# Summary of degree of spin polarisation near the Fermi level and Fermi velocity across crystals of space group Pmmm

I've put the degree of spin polarisation near the Fermi level and Fermi velocity of 12 crystals of space group Pmmm into the table below. The figures come from LDA calculations run in SIESTA 5.4.2. The structures had already been relaxed with PBEsol before any of these calculations.

```
crystal,degree of spin polarisation (%),mean Fermi velocity (×10⁵ m/s)
AlCo2Pt,54.1,2.281
TiAlCoIr,1.4,2.849
Ni3Pd,78.7,2.193
MnAlNiRh,5.8,4.327
Fe2CoPd,63.3,2.748
MnFeNi2,31.9,2.144
TiMnGa2,14.1,3.158
Fe2CoPt,40.1,2.800
Fe2NiPt,39.5,3.931
FeNi2Pt,51.9,2.605
FeCoNi2,60.1,2.636
MnAlNiAu,73.4,2.120
```

Of all the crystals here, Ni3Pd has the highest degree of spin polarisation near the Fermi level (78.7 %) and TiAlCoIr the lowest (1.4 %). If you compare two crystals, the one with the higher Fermi velocity usually has the lower degree of spin polarisation near the Fermi level.

There are exceptions, such as Fe2CoPd compared with MnFeNi2. The Fermi velocity is higher for Fe2CoPd, at 2.748 ×10⁵ m/s rather than 2.144 ×10⁵ m/s, and yet the degree of spin polarisation near the Fermi level is higher, at 63.3 % rather than 31.9 %. Compare TiAlCoIr and Fe2CoPt: nearly equal in Fermi velocity (2.849 ×10⁵ m/s, 2.800 ×10⁵ m/s), yet clearly apart in degree of spin polarisation near the Fermi level (1.4 %, 40.1 %).